## Mean nearest-neighbour distance and density across crystals of space group I4/mmm

The values in this table are mean nearest-neighbour distance and density for 10 crystals of space group I4/mmm, calculated in GPAW at the r2SCAN level.

| crystal | mean nearest-neighbour distance (Å) | density (g/cm³) |
|---|---|---|
| CaPd2Ge2 | 2.6605 | 7.046 |
| V2O5 | 1.7781 | 2.827 |
| Ca2ZnH6 | 1.9717 | 2.791 |
| Sr2MnO4 | 2.0860 | 5.419 |
| Mn2Al | 2.4021 | 6.667 |
| Ga2Cu2Se3S | 2.5696 | 6.291 |
| BaBe2As2 | 2.5536 | 5.069 |
| SrCu2P2 | 2.5553 | 5.475 |
| Pb4TeSe2S | 3.0324 | 7.904 |
| LaNi2Ge2 | 2.5475 | 7.697 |

The mean nearest-neighbour distance and the density broadly move together here. A larger mean nearest-neighbour distance usually means a higher density, though not in every case. Ga2Cu2Se3S goes against this. Its mean nearest-neighbour distance is larger than that of LaNi2Ge2 (2.5696 Å against 2.5475 Å), yet its density is lower (6.291 g/cm³ against 7.697 g/cm³). A similar mean nearest-neighbour distance does not mean a similar density. BaBe2As2 has 2.5536 Å and LaNi2Ge2 has 2.5475 Å, yet the densities are 5.069 g/cm³ and 7.697 g/cm³.